**Crystals of two elements: Fermi velocity and net spin moment per atom**

For 16 crystals of two elements, the Fermi velocity and net spin moment per atom were calculated with vdW-DF-cx using SIESTA, and the results are given below. All calculations use crystal structures relaxed previously with PBE.

| crystal | mean Fermi velocity (×10⁵ m/s) | net moment per atom (μB) |
|---|---|---|
| Fe3Pt (Cu3Au type) | 2.94 | 2.11 |
| FeNi (WC type) | 3.35 | 1.57 |
| FeCu (I4_1/amd) | 3.09 | 1.24 |
| FeNi3 (Cu3Au type) | 3.25 | 1.19 |
| MnNi3 (Cu3Au type) | 2.19 | 1.13 |
| MnPd3 (Cu3Au type) | 3.27 | 1.12 |
| CoRh (R-3m) | 3.43 | 1.11 |
| CoPd (C2/m) | 2.59 | 1.09 |
| MnPt3 (Cu3Au type) | 3.91 | 1.05 |
| CoCu (WC type) | 2.97 | 0.81 |
| CoCu (I4_1/amd) | 2.85 | 0.80 |
| NiO (rock salt) | 3.20 | 0.73 |
| Ni2Pd (P-3m1) | 2.41 | 0.54 |
| NiPt (WC type) | 2.42 | 0.52 |
| NiPd (Pmmn) | 2.15 | 0.51 |
| CoRu2 (CdI2 type) | 3.77 | 0.34 |

The Fermi velocity and the net spin moment per atom show no clear relation in this table. The net spin moment per atom is largest for Fe3Pt (2.11 μB) and smallest for CoRu2 (0.34 μB).